Crystals of space group R3m: mean nearest-neighbour distance, elastic constant C44 and elastic constant C11

This screening covers 10 crystals of space group R3m. For each crystal, the mean nearest-neighbour distance, elastic constant C44 and elastic constant C11 were computed at the rVV10 level using the unnamed plane-wave code.

| crystal | mean nearest-neighbour distance (Å) | C44 (GPa) | C11 (GPa) |
|---|---|---|---|
| Sb2TeSe2 | 2.9675 | 24 | 81.89 |
| BN | 1.4528 | 5 | 867.22 |
| ScSbTe2Se | 2.8924 | 19 | 70.97 |
| WSe2 | 2.5736 | 14 | 176.24 |
| GeBi2Te2S2 | 2.8939 | 23 | 68.20 |
| GeS | 2.5703 | 32 | 97.75 |
| WTe2 | 2.7683 | 14 | 120.74 |
| BP | 1.8583 | 5 | 389.61 |
| WO2 | 2.0662 | 14 | 507.34 |
| WS2 | 2.4402 | 14 | 227.43 |

Crystals with a higher elastic constant C44 tend to have a lower elastic constant C11. The trend is not strict. An example against the trend is GeS. Its elastic constant C44 of 32 GPa exceeds the 19 GPa of ScSbTe2Se. Its elastic constant C11 of 97.75 GPa is nonetheless higher than that of ScSbTe2Se, which is 70.97 GPa. Averaged over the 3 crystals that contain sulfur, the elastic constant C44 is 23 GPa. Averaged over the rest, it is 14 GPa.